# Results for crystals of space group Pa-3: lattice parameter a and shear modulus

This table gives calculated values, not measured ones: the lattice parameter a and shear modulus of 8 crystals of space group Pa-3, obtained with LDA in CP2K.

```
crystal  a (Å)  shear modulus (GPa)
AlSb     7.452                 35.1
AlAs     6.891                 45.4
HgSe2    6.644                  5.9
CdSe2    6.564                 22.1
NiTe2    6.306                 41.2
ZnSe2    6.201                 33.0
GeS2     5.909                 24.6
SnO2     5.056                117.1
```

Of all entries, SnO2 reaches the highest shear modulus (117.1 GPa), while HgSe2 shows the lowest (5.9 GPa). We find no clear link between the shear modulus and the lattice parameter a in this set. The 3 crystals that contain selenium have a mean shear modulus of 20.3 GPa, the others a mean of 52.7 GPa.